The following table contains calculated values of the maximum atomic spin moment and maximum shift of a host atom for 7 point defects in crystals that contain niobium. The calculations were carried out in the unnamed plane-wave code with r2SCAN.

| crystal | crystal structure | defect | max. spin moment of an atom (μB) | max. shift of a host atom (Å) |
|---|---|---|---|---|
| NaLiTaNbO6 | R3 | Li vacancy, cell of 39 atoms | 0.1 | 0.136 |
| LaYNb2O8 | C2 | Nb interstitial, cell of 25 atoms | 0.2 | 0.294 |
| TiNbRu2O8 | Cmmm | H interstitial, cell of 25 atoms | 0.8 | 0.296 |
| TaNbAl2O8 | Pnc2 | Ta vacancy, cell of 47 atoms | 1.1 | 0.326 |
| Ba2NbFeO6 | P4/mmm | Cu interstitial, cell of 31 atoms | 3.7 | 0.432 |
| NbFeF6 | Fm-3m | Fe vacancy, cell of 31 atoms | 3.7 | 0.129 |
| Li4Nb3Mn3Te2O16 | Cm | Li vacancy (site 2 of 4), cell of 27 atoms | 4.1 | 0.220 |

No clear relation between the maximum shift of a host atom and the maximum atomic spin moment is seen in this table. Of the crystals listed, the Cu interstitial in Ba2NbFeO6 has the largest maximum shift of a host atom, at 0.432 Å, and the Fe vacancy in NbFeF6 the smallest, at 0.129 Å.